Here we collect 11 crystals that contain chlorine and their density, maximum zone-centre phonon frequency without LO shift and formation energy. Every value was calculated with PET-OMat-S, using UPET 0.3.1.

| crystal | structure | density (g/cm³) | max. phonon at Γ, no LO shift (cm⁻¹) | formation energy (eV/atom) |
|---|---|---|---|---|
| Pt2Sb2PCl | P2_1 | 9.12 | 320.16 | -0.408 |
| Cu5Br2Cl3 | Immm | 5.46 | 173.16 | -0.281 |
| Tl2CdCl4 | I4/mmm | 4.94 | 225.50 | -1.202 |
| CsSnI2Cl | Pmmm | 4.08 | 106.30 | -1.224 |
| Rb2Cd2I3Cl3 | P-4m2 | 3.99 | 228.04 | -1.274 |
| Cs2Sn2Br3Cl3 | P-4m2 | 3.66 | 183.33 | -1.489 |
| Cs2SnPbCl6 | P4/mmm | 3.63 | 226.45 | -1.660 |
| Sc2Mn2N3Cl3 | P-6m2 | 3.55 | 567.11 | -0.921 |
| Ca2CuI2Cl4 | I4/mmm | 3.03 | 256.69 | -1.573 |
| Na2CuCl3 | P-3m1 | 2.91 | 240.53 | -1.401 |
| RbKLiInCl6 | F-43m | 2.81 | 278.82 | -1.778 |

Pt2Sb2PCl comes out with the highest density, at 9.12 g/cm³, while RbKLiInCl6 has the lowest density, at 2.81 g/cm³. There is a rough trend that the density is higher where the formation energy is higher. Sc2Mn2N3Cl3 and Rb2Cd2I3Cl3 go the other way. Although the formation energy of Sc2Mn2N3Cl3 (-0.921 eV/atom) is higher than that of Rb2Cd2I3Cl3 (-1.274 eV/atom), the density of Sc2Mn2N3Cl3 (3.55 g/cm³) is lower than that of Rb2Cd2I3Cl3 (3.99 g/cm³).